Calculations with GFN1-xTB in tblite give the Young's modulus, density and bulk modulus for the 8 crystals that contain indium in the table below. The mean atomic mass is fixed by the composition, so it is given here without any calculation.

```
crystal,structure,Young's modulus (GPa),density (g/cm³),bulk modulus (GPa),mean atomic mass (u)
Al5InAs2P4,P1,79,3.3,67,43.6
Al5In3P8,Cm,81,3.3,69,45.4
YGa6InN8,P-42m,95,5.9,95,45.9
AlGaInP3,Pm,86,3.6,71,50.7
AlGaInP3,Pc,85,3.6,71,50.7
Ga2InAsP2,Cc,84,4.6,68,65.2
Ga4InAs4P,I-4,75,5.0,62,72.4
In6AsP5,Pm,56,4.7,65,76.6
```

The Young's modulus is highest for YGa6InN8, at 95 GPa, and lowest for In6AsP5, at 56 GPa. On the whole, the bulk modulus is higher where the Young's modulus is higher, although this is a tendency and not a strict rule.

One exception: Ga2InAsP2 has a higher Young's modulus than Al5In3P8 (84 GPa against 81 GPa), while its bulk modulus is lower (68 GPa against 69 GPa). Averaged over the 4 crystals that contain arsenic, the Young's modulus is 74 GPa, compared with 87 GPa for the remaining crystals.